I calculated the density and volume per atom of 16 crystals that contain phosphorus with PET-OMAD-S+D3(BJ) in UPET, and the table below lists the results. Mean atomic masses follow from the formulas alone.

| crystal | structure | density (g/cm³) | volume per atom (Å³) | mean atomic mass (u) |
|---|---|---|---|---|
| Ga2InP3 | P3m1 | 4.5 | 21.2 | 58 |
| Ga4As2PN | Ama2 | 5.4 | 18.1 | 59 |
| CaZn2P2 | P-3m1 | 4.4 | 17.7 | 47 |
| InP3O9 | Cc | 3.5 | 13.0 | 27 |
| Al5GaP6 | P-4m2 | 2.7 | 19.9 | 33 |
| Ga5As3P2 | R3m | 5.0 | 21.0 | 64 |
| Ca3PCl3 | Pm-3m | 2.5 | 24.4 | 37 |
| Al2GaInP4 | I-42m | 3.6 | 20.9 | 45 |
| SiPbP2 | R3m | 5.1 | 24.1 | 74 |
| MgGePN | P3m1 | 3.6 | 16.2 | 35 |
| Al2Ga2AsP3 | Amm2 | 3.7 | 20.3 | 45 |
| Al2SbP | P3m1 | 3.6 | 23.7 | 52 |
| Al2In2SbAs2P | Pm | 4.8 | 25.2 | 73 |
| Al4AsP3 | R3m | 2.8 | 20.5 | 34 |
| AlIn3P4 | Pmm2 | 4.4 | 23.4 | 62 |
| B4SbP3 | P-43m | 4.2 | 12.6 | 32 |

Al2In2SbAs2P has the largest volume per atom in the table (25.2 Å³), and B4SbP3 has the smallest volume per atom (12.6 Å³). I see a tendency for the mean atomic mass to be higher where the volume per atom is larger. I note Ca3PCl3 as an exception. Against Ga4As2PN, it has the larger volume per atom (24.4 Å³ against 18.1 Å³), while its mean atomic mass is lower (37 u against 59 u). For Ga5As3P2 and Al2GaInP4 the volume per atom is almost the same (21.0 Å³, 20.9 Å³). The mean atomic mass is not: 64 u for Ga5As3P2, 45 u for Al2GaInP4.